**Table of elastic constant C12 and static permittivity for crystals of space group P3m1**

Table lists 9 crystals of space group P3m1 with elastic constant C12 and static permittivity, calculated with PBE in the unnamed plane-wave code.

```
crystal    C12 (GPa)  static relative permittivity
MgZnO2         99.90                           8.1
MgCdS2         44.75                           8.2
MgZnSe2        38.30                           9.1
Al2GaN3       122.62                           9.3
ScAl2InN4     105.65                          11.4
YAlP2          40.47                          12.3
Sc2GaN3       116.68                          13.9
YScAlN3       126.82                          44.7
YAlInN3       136.51                          48.3
```

The highest elastic constant C12 belongs to YAlInN3 (136.51 GPa) and the lowest to MgZnSe2 (38.30 GPa). In most rows a higher static permittivity goes with a higher elastic constant C12. Counterexample: static permittivity of MgZnSe2 is higher than that of MgZnO2 (9.1, 8.1), yet the elastic constant C12 of MgZnSe2 is lower (38.30 GPa, 99.90 GPa). The static permittivity of MgZnO2 (8.1) is close to that of MgCdS2 (8.2), but their elastic constant C12 values are 99.90 GPa and 44.75 GPa. The 5 crystals that contain nitrogen average 121.66 GPa in elastic constant C12. The others average 55.86 GPa.